## Crystals of space group I-4: elastic constant C13, elastic constant C12, electronic permittivity and transverse speed of sound

The table below lists the elastic constant C13, elastic constant C12, electronic permittivity and transverse speed of sound of 8 crystals of space group I-4, all calculated with r2SCAN in the unnamed code.

| crystal | C13 (GPa) | C12 (GPa) | electronic relative permittivity | transverse speed of sound (km/s) |
|---|---|---|---|---|
| Mg2SiSnN4 | 134.3 | 104.4 | 4.807 | 4.43 |
| Al5Sb4As | 43.0 | 35.8 | 9.925 | 2.89 |
| MgGa2Se4 | 32.4 | 23.8 | 5.830 | 2.18 |
| InPS4 | 20.6 | 5.2 | 5.118 | 2.08 |
| GaPO4 | 22.8 | −9.9 | 2.362 | 2.55 |
| BeTeO4 | 19.7 | −10.2 | 2.860 | 2.25 |
| AlPO4 | 14.7 | −28.3 | 2.093 | 3.23 |
| BPO4 | 50.7 | −38.9 | 2.529 | 4.86 |

In most cases, a crystal whose electronic permittivity is higher also has a higher elastic constant C12. Compared with Mg2SiSnN4, MgGa2Se4 has the higher electronic permittivity (5.830 against 4.807), yet its elastic constant C12 of 23.8 GPa is lower than the 104.4 GPa of Mg2SiSnN4.